Crystals that contain sulfur: minimum direct gaps

For 12 crystals that contain sulfur, the table reports the minimum direct gaps. These are calculated values: SIESTA 5.4.2 was used with PBEsol throughout. The geometries were not relaxed with the method used for the values here, but with r2SCAN. The mean atomic mass depends only on the formula and is listed for reference, not as a calculated result. Some of these crystals exist only on paper, and calculations of this kind do not show which of them can be made.

| crystal | structure | minimum direct gap (eV) | mean atomic mass (u) |
|---|---|---|---|
| MgZn4SeS4 | R3m | 1.80 | 49 |
| Mg2SeS | P3m1 | 2.89 | 40 |
| Cd2Ag4GeSnS8 | Pm | 0.54 | 69 |
| Al2HgS4 | I-4 | 2.34 | 55 |
| TiPt2SnS8 | C2/m | 0.66 | 68 |
| Pb2SeS | P4/nmm | 0.37 | 131 |
| LaSO | Cmce | 1.93 | 62 |
| Sn3TeSeS | P3m1 | 0.31 | 99 |
| MgNb2S4 | Pnnm | 0.94 | 48 |
| Ba4ZrHf3S12 | P-1 | 1.01 | 78 |
| MgSO4 | Cmcm | 5.84 | 20 |
| Lu4S5O | C2 | 2.34 | 88 |

The minimum direct gap and the mean atomic mass tend to run in opposite directions here: a larger minimum direct gap usually comes with a lower mean atomic mass. Not every pair follows the trend. Lu4S5O, whose minimum direct gap is larger than that of MgNb2S4 (2.34 eV versus 0.94 eV), has a mean atomic mass of 88 u, which is higher than the 48 u found for MgNb2S4. Of all crystals in the table, MgSO4 has the largest minimum direct gap (5.84 eV) and Sn3TeSeS the smallest (0.31 eV). The mean minimum direct gap is 3.37 eV for the 3 crystals that contain oxygen and 1.21 eV for all the others.